Calculated distance to the site's neighbours, change in volume per atom and maximum gap near the Fermi level are given for 15 point defects in crystals that contain silicon. The calculations were done with PBEsol in Quantum ESPRESSO.

| crystal | crystal structure | defect | mean distance to neighbours (Å) | change in volume (%) | max. gap near the Fermi level (eV) |
|---|---|---|---|---|---|
| Y2Si2O7 | P2_1/m | Al-doped, cell of 44 atoms | 1.7522 | 0.572 | 5.188 |
| ZnSiO3 | R32 | Al-doped, cell of 40 atoms | 1.9194 | 0.721 | 3.312 |
| SiO2 | P6_322 | 8.33% Sb | 1.9853 | 2.616 | 3.269 |
| Si2GeN4 | Imma | 12.5% C | 1.9398 | 2.075 | 0.800 |
| SiSnC2 | P3m1 | Ga-doped, cell of 32 atoms | 2.0673 | 0.842 | 1.266 |
| RuSi | P2_13 | P-doped, cell of 32 atoms | 2.7065 | 0.141 | 0.247 |
| La2SiO5 | P2_1/c | Sb-doped, cell of 32 atoms | 1.9719 | 2.976 | 2.255 |
| SiC | Imm2 | 25% N, −3% biaxial strain in the (110) plane | 1.8673 | -0.684 | 1.226 |
| Ca3SiO5 | R3m | N-doped, cell of 27 atoms | 1.7372 | 0.675 | 3.436 |
| SiGeN2O | Cm | 25% Al | 1.8230 | 3.691 | 3.174 |
| SnSiO4 | Cmmm | N-doped, cell of 24 atoms | 1.7836 | 0.997 | 1.377 |
| Si3Ge7 | Imm2 | Sb-doped, cell of 30 atoms | 2.6297 | 2.681 | 0.269 |
| TiSi5C6 | P3m1 | 16.7% N | 1.9226 | -1.375 | 0.584 |
| Ti2Si3C5 | Cm | N-doped, cell of 30 atoms | 1.9264 | -0.843 | 1.112 |
| Li2BeSiO4 | C222_1 | 6.25% F | 1.7248 | 2.261 | 2.983 |

At the top of the range in change in volume per atom stands SiGeN2O with 25% Al, with 3.691 %. At the bottom stands TiSi5C6 with 16.7% N, with -1.375 %. The change in volume per atom and the maximum gap near the Fermi level are not related in any clear way here. Averaged over the 4 crystals that contain carbon, the change in volume per atom is -0.515 %. Averaged over the others, it is 1.764 %.